### Calculated minimum direct gap, electron affinity, ionisation energy and mean nearest-neighbour distance for films that contain barium

The 7 films that contain barium in the following table were each treated with PBE in the unnamed plane-wave code, and the table shows the calculated minimum direct gap, electron affinity, ionisation energy and mean nearest-neighbour distance.

| crystal | crystal structure | film | minimum direct gap (eV) | electron affinity (eV) | ionisation energy (eV) | mean nearest-neighbour distance (Å) |
|---|---|---|---|---|---|---|
| Ba3P4(010) | Fdd2 | 13.8 Å | 0.512 | 2.3 | 2.84 | 2.6548 |
| BaF2(001) | Pnma | 16.0 Å | 5.885 | 0.9 | 6.81 | 2.6103 |
| BaCdPF(100) | P4/nmm | 6.6 Å | 0.948 | 2.9 | 3.74 | 2.5718 |
| Ba2PdO3(100) | Immm | 3.9 Å | 0.942 | 1.3 | 1.74 | 2.2127 |
| Ba2YNbO6(110) | Fm-3m | 9.0 Å | 2.359 | 2.9 | 5.31 | 2.1636 |
| BaAu2PbO4(010) | C2/m | 3.8 Å | 0.583 | 4.9 | 5.42 | 2.0859 |
| BaSb2O6(11-20) | P-31m | 5.4 Å | 2.486 | 3.7 | 6.23 | 2.0018 |

The mean nearest-neighbour distance ranges from 2.0018 Å for BaSb2O6(11-20) to 2.6548 Å for Ba3P4(010). There is a general tendency for the mean nearest-neighbour distance to fall as the electron affinity rises: a larger electron affinity mostly goes with a smaller mean nearest-neighbour distance. Compare Ba3P4(010) with BaF2(001): Ba3P4(010) has the larger electron affinity (2.3 eV against 0.9 eV) but the larger mean nearest-neighbour distance (2.6548 Å against 2.6103 Å).